In this section we compare 6 crystals that contain tantalum. With LDA (VWN) in FLEUR, we calculate their Fermi velocity, degree of spin polarisation near the Fermi level and net spin moment per atom, which the table lists. We first relax all structures with PBEsol and then carry out the calculations on them.

```
crystal,mean Fermi velocity (×10⁵ m/s),degree of spin polarisation (%),net moment per atom (μB)
TaAlCoRu (Pmmm),2.978,22.3,0.1
TaCoNiRu (Pmmm),2.760,1.6,0.2
TaCoAgRu (Pmmm),2.617,56.5,0.2
TaCo (WC type),2.745,12.3,0.3
TaCoNiRu (F-43m),1.694,77.5,0.5
TiTaSi (half-Heusler),2.454,24.3,0.7
```

Most crystals follow one pattern here: the higher the degree of spin polarisation near the Fermi level, the lower the Fermi velocity. Compared with TaCoNiRu (Pmmm), TaAlCoRu goes against the trend. It has a higher degree of spin polarisation near the Fermi level, 22.3 % instead of 1.6 %, and still its Fermi velocity of 2.978 ×10⁵ m/s is higher than the 2.760 ×10⁵ m/s of TaCoNiRu (Pmmm). TaCoNiRu (F-43m) has the highest degree of spin polarisation near the Fermi level in the table (77.5 %), and TaCoNiRu (Pmmm) has the lowest degree of spin polarisation near the Fermi level (1.6 %). Whether all of these crystals can be made is a question these calculations do not answer, and some of them exist only on paper.